The table lists 10 crystals of three elements with their elastic constant C11 and effective hole mass. All values were calculated with PBEsol in CP2K.

| crystal | structure | C11 (GPa) | hole mass (mₑ) |
|---|---|---|---|
| CsPbBr3 | cubic perovskite | 50.6 | 0.13 |
| Tl3IBr2 | P-6m2 | 20.8 | 0.32 |
| CdPbTe2 | P3m1 | 40.4 | 0.38 |
| HfPtSi | half-Heusler | 257.0 | 0.44 |
| RbYS2 | R-3m | 91.4 | 0.54 |
| ScAgO2 | R-3m | 208.2 | 0.65 |
| VCoSi | half-Heusler | 354.1 | 0.66 |
| HfNiSi | half-Heusler | 298.1 | 0.69 |
| TiPdGe | half-Heusler | 193.2 | 0.83 |
| TiSiC2 | R3m | 353.5 | 1.38 |

The largest effective hole mass belongs to TiSiC2, with 1.38 mₑ. The smallest effective hole mass belongs to CsPbBr3, with 0.13 mₑ. Compare the effective hole mass with the elastic constant C11. In most cases the crystal whose effective hole mass is larger also has the higher elastic constant C11. TiPdGe and HfPtSi break the pattern. With 0.83 mₑ against 0.44 mₑ, TiPdGe has the larger effective hole mass. Its elastic constant C11 of 193.2 GPa is lower than the 257.0 GPa of HfPtSi. 4 crystals in the table contain silicon. Their mean effective hole mass is 0.79 mₑ. The rest average 0.47 mₑ.